Chlorine-doped crystals: computed substitution energy, change in volume per atom and density of states near the Fermi level

I calculated the substitution energy, change in volume per atom and density of states near the Fermi level of 10 chlorine-doped crystals with rev-vdW-DF2 in VASP. The results are in the table.

| crystal | crystal structure | defect | substitution energy (eV) | change in volume (%) | DOS within 0.4 eV of the Fermi level (states/eV per atom) |
|---|---|---|---|---|---|
| Hf4TeSe7 | P3m1 | Cl-doped, cell of 36 atoms | −0.54 | −0.544 | 0.26 |
| TaWSe4 | P-3m1 | Cl-doped, cell of 36 atoms | −0.97 | −0.510 | 0.35 |
| ZrTiSeS3 | P3m1 | Cl-doped, cell of 24 atoms | −0.44 | −0.213 | 0.40 |
| NbSe2 | P-6m2 | Cl-doped, cell of 36 atoms | −0.96 | −0.129 | 0.73 |
| TaSnSe2S2 | Pm | Cl-doped, cell of 24 atoms | −1.27 | −0.020 | 0.31 |
| TaMoSe2S2 | P-6m2 | Cl-doped, cell of 24 atoms | −0.59 | 0.425 | 0.34 |
| MoTeSe | Pm | Cl-doped, cell of 24 atoms | −0.59 | 0.526 | 0.35 |
| Pt4Se5S3 | P3m1 | Cl-doped, cell of 36 atoms | 0.51 | 0.924 | 0.31 |
| Pt3Se4S2 | P3m1 | Cl-doped, cell of 36 atoms | 0.38 | 0.990 | 0.28 |
| Sn2TeS3 | P3m1 | Cl-doped, cell of 24 atoms | −0.34 | 1.426 | 0.42 |

- Cl-doped NbSe2 has the highest density of states near the Fermi level in the table (0.73 states/eV per atom). The lowest density of states near the Fermi level belongs to Cl-doped Hf4TeSe7 (0.26 states/eV per atom).
- Sorting by substitution energy does not sort the density of states near the Fermi level in any recognizable way.
- With substitution energies of −0.97 eV and −0.96 eV, Cl-doped TaWSe4 and Cl-doped NbSe2 are close in substitution energy, yet their densities of states near the Fermi level of 0.35 states/eV per atom and 0.73 states/eV per atom are not.

All defects here are neutral. Their energies refer to atoms exchanged with the pure elements.